# Computed minimum direct gap, ionisation energy and electron affinity, films with (100) faces

The table below lists the minimum direct gap, ionisation energy and electron affinity of 10 films with (100) faces, which we calculate with WC in GPAW. The crystal structures used here are relaxed beforehand with PBE.

| crystal | crystal structure | film | minimum direct gap (eV) | ionisation energy (eV) | electron affinity (eV) |
|---|---|---|---|---|---|
| SiGe4(100) | C2/m | 17.4 Å, H-capped | 0.784 | 4.3 | 3.784 |
| Ga3SbAsP(100) | Imm2 | 8.2 Å | 0.615 | 4.7 | 4.080 |
| Si2GeC(100) | Pmn2_1 | 8.6 Å | 0.747 | 4.7 | 4.364 |
| Ga4InAs5(100) | Imm2 | 6.2 Å | 0.611 | 5.0 | 4.657 |
| AlGa2P2N(100) | Imm2 | 7.3 Å | 0.417 | 5.2 | 4.747 |
| Ga3In2P5(100) | Imm2 | 4.0 Å | 1.889 | 5.5 | 3.655 |
| Li3PSe2S2(100) | P-42_1m | 15.4 Å | 1.833 | 5.9 | 4.118 |
| AlGaO3(100) | C2/m | 5.9 Å | 2.872 | 7.0 | 4.163 |
| BiF3(100) | Pnma | 9.8 Å | 4.321 | 7.3 | 3.059 |
| TiO2(100) | rutile | 9.3 Å | 2.293 | 7.7 | 5.408 |

The table places TiO2(100) at one end of the ionisation energy range, with 7.7 eV, and SiGe4(100) at the other, with 4.3 eV. The table shows a tendency for ionisation energy and minimum direct gap to rise together. One departure is seen for AlGa2P2N(100), whose ionisation energy of 5.2 eV is higher than the 4.3 eV of SiGe4(100), while its minimum direct gap of 0.417 eV is smaller than the 0.784 eV of SiGe4(100).